The data set covers 9 crystals of four elements. For each of them the elastic constant C33, mean nearest-neighbour distance and minimum optical phonon frequency were calculated in SevenNet 0.13.0 with SevenNet-0, and the results are listed in the table.

| crystal | C33 (GPa) | mean nearest-neighbour distance (Å) | min. optical phonon at Γ (cm⁻¹) |
|---|---|---|---|
| Ca2FeSbO6 (P4/mmm) | 267 | 2.094 | -65 |
| Th2BiPTe2 (P-4m2) | 106 | 3.170 | 30 |
| MoSn3TeS7 (R3m) | 58 | 2.538 | 42 |
| ScAlCu2O4 (P312) | 432 | 1.899 | 44 |
| Al3Ga2As4P (R3m) | 119 | 2.448 | 48 |
| SrCaV2O6 (P4/mmm) | 246 | 2.084 | 52 |
| Co2Ni2SiGe (P3m1) | 291 | 2.355 | 93 |
| HfTiNbN3 (P3m1) | 348 | 2.175 | 96 |
| CaLaAlO4 (I4mm) | 219 | 2.064 | 118 |

The elastic constant C33 ranges from 58 GPa for MoSn3TeS7 up to 432 GPa for ScAlCu2O4. In general, the mean nearest-neighbour distance runs against the elastic constant C33: where the elastic constant C33 is higher, the mean nearest-neighbour distance is usually smaller. Set against CaLaAlO4, Co2Ni2SiGe breaks the pattern: with 291 GPa its elastic constant C33 is higher than the 219 GPa of CaLaAlO4, but with 2.355 Å its mean nearest-neighbour distance is larger than the 2.064 Å of CaLaAlO4. The 4 crystals that contain oxygen have a mean elastic constant C33 of 291 GPa, compared with 184 GPa for the rest. Readers of the phonon tables should take any negative frequency to mean an imaginary frequency, and a structure that shows one is not stable in the form in which it was computed.